## Table of transverse speed of sound, Poisson's ratio, longitudinal speed of sound and volume per atom for crystals that contain rubidium

Listed below are 9 crystals that contain rubidium with their transverse speed of sound, Poisson's ratio, longitudinal speed of sound and volume per atom, all calculated with PET-MAD-S 1.6+D3(BJ) using UPET.

| crystal | structure | transverse speed of sound (km/s) | Poisson's ratio | longitudinal speed of sound (km/s) | volume per atom (Å³) |
|---|---|---|---|---|---|
| RbYF4 | R-3m | 2.6 | 0.293 | 4.81 | 16.74 |
| RbCaF3 | cubic perovskite | 2.8 | 0.288 | 5.14 | 17.39 |
| RbK5F6 | C2/m | 2.7 | 0.265 | 4.70 | 19.05 |
| Rb2B2SeS5 | P2_1 | 1.9 | 0.290 | 3.42 | 23.16 |
| Rb4B4Se5S7 | P1 | 1.7 | 0.299 | 3.19 | 23.91 |
| Rb4PdPtC4 | C2/m | 1.9 | 0.315 | 3.72 | 25.44 |
| CsRbSnCl6 | F-43m | 1.6 | 0.255 | 2.76 | 29.30 |
| Cs3Rb2Ca2As3 | Imm2 | 1.8 | 0.249 | 3.15 | 37.24 |
| Rb8Se3S | Pm-3m | 1.4 | 0.321 | 2.81 | 41.06 |

The values of longitudinal speed of sound span from 5.14 km/s for RbCaF3 down to 2.76 km/s for CsRbSnCl6. In general, the longitudinal speed of sound is higher where the transverse speed of sound is higher.

RbK5F6 has a higher transverse speed of sound than RbYF4, 2.7 km/s against 2.6 km/s. Its longitudinal speed of sound is nevertheless lower, 4.70 km/s against 4.81 km/s. Averaged over the 3 crystals that contain fluorine, the longitudinal speed of sound is 4.88 km/s. The remaining crystals average 3.17 km/s.